The table below lists 17 crystals of four elements with their density and Young's modulus, all calculated with PET-OMat-S in UPET.

| crystal | density (g/cm³) | Young's modulus (GPa) |
|---|---|---|
| KSbN2O8 (R-3) | 3.559 | 77 |
| AlGaSbP (Pmm2) | 4.107 | 89 |
| Al3InSb3As (R3m) | 4.417 | 68 |
| Al3Ga3Sb5P (P3m1) | 4.498 | 70 |
| CdNiSi2O6 (C2/c) | 4.657 | 134 |
| AlGa3SbAs3 (P3m1) | 4.756 | 80 |
| AgBiP2Se6 (P2_1) | 4.803 | 17 |
| Si5SnPbC5 (P3) | 5.354 | 247 |
| LiLaCdAs2 (Pmmm) | 6.096 | 71 |
| TiAl5WMo (P4/mmm) | 6.152 | 133 |
| Mo3GeSnC3 (P3m1) | 6.805 | 77 |
| BaPd2AsP (P4mm) | 6.899 | 68 |
| CdPb3Se2S2 (R-3m) | 7.396 | 46 |
| ZrIrMo2Si4 (Pm) | 8.134 | 193 |
| Ni5Ir3Si6Ge2 (Pm) | 9.052 | 181 |
| MnCrCd2Pt2 (R3m) | 9.397 | 48 |
| FePtSiGe (P2_1) | 10.552 | 132 |

For the density, the two extremes are FePtSiGe, at 10.552 g/cm³, and KSbN2O8, at 3.559 g/cm³. In this table, the density and the Young's modulus show no clear relation to each other. The mean density is 8.803 g/cm³ among the 3 crystals that contain germanium and 5.730 g/cm³ among the rest.